Table of Fermi velocity and net spin moment per atom for crystals of three elements

Below are 11 crystals of three elements with their Fermi velocity and net spin moment per atom. All values are calculated, with LDA in ABINIT. For the structures I relied on a prior relaxation with PBEsol.

```json
[
  {"crystal": "Co2NiIr (P4/mmm)", "mean Fermi velocity (×10⁵ m/s)": 2.81, "net moment per atom (μB)": 0.9},
  {"crystal": "MnCo2Si (Heusler)", "mean Fermi velocity (×10⁵ m/s)": 4.50, "net moment per atom (μB)": 1.2},
  {"crystal": "Mn2CoSb (F-43m)", "mean Fermi velocity (×10⁵ m/s)": 1.33, "net moment per atom (μB)": 1.0},
  {"crystal": "FeCoPt (Imm2)", "mean Fermi velocity (×10⁵ m/s)": 2.62, "net moment per atom (μB)": 1.5},
  {"crystal": "CoCu2Pt (Pmmm)", "mean Fermi velocity (×10⁵ m/s)": 2.48, "net moment per atom (μB)": 0.5},
  {"crystal": "TiVN2 (P-3m1)", "mean Fermi velocity (×10⁵ m/s)": 2.61, "net moment per atom (μB)": 0.0},
  {"crystal": "NiMoSi (half-Heusler)", "mean Fermi velocity (×10⁵ m/s)": 1.96, "net moment per atom (μB)": 0.3},
  {"crystal": "CoNiSi (half-Heusler)", "mean Fermi velocity (×10⁵ m/s)": 2.13, "net moment per atom (μB)": 0.3},
  {"crystal": "ZrVN2 (P4/mmm)", "mean Fermi velocity (×10⁵ m/s)": 4.28, "net moment per atom (μB)": 0.2},
  {"crystal": "Al2CoAg (P4/mmm)", "mean Fermi velocity (×10⁵ m/s)": 4.92, "net moment per atom (μB)": 0.1},
  {"crystal": "Co2NiPt (P4/mmm)", "mean Fermi velocity (×10⁵ m/s)": 3.16, "net moment per atom (μB)": 1.1}
]
```

There is no clear tendency linking the Fermi velocity with the net spin moment per atom among these crystals. For the crystals that contain cobalt, 8 in all, the net spin moment per atom averages 0.8 μB, while the others average 0.2 μB.